The table lists the minimum direct gaps of 6 crystals of space group P4/m, calculated with G0W0@PBE in VASP. All structures used here had first been relaxed with PBE. The column for mean atomic mass follows from the formula of each crystal and does not depend on the calculations.

```
crystal	mean atomic mass (u)	minimum direct gap (eV)
Li2TaVO6	34.18	1.8
Tl2SnPbI6	149.61	1.6
Li2TaPO6	32.18	4.5
Li2TaAsO6	36.57	3.3
Cs2SnPbI6	135.31	1.6
Li2TaNbO6	38.37	3.5
```

As a tendency, the mean atomic mass decreases as the minimum direct gap increases, so crystals with a larger minimum direct gap mostly show a lower mean atomic mass. Compared with Li2TaVO6, Li2TaNbO6 has a larger minimum direct gap (3.5 eV against 1.8 eV) but a higher mean atomic mass (38.37 u against 34.18 u), which runs against the trend.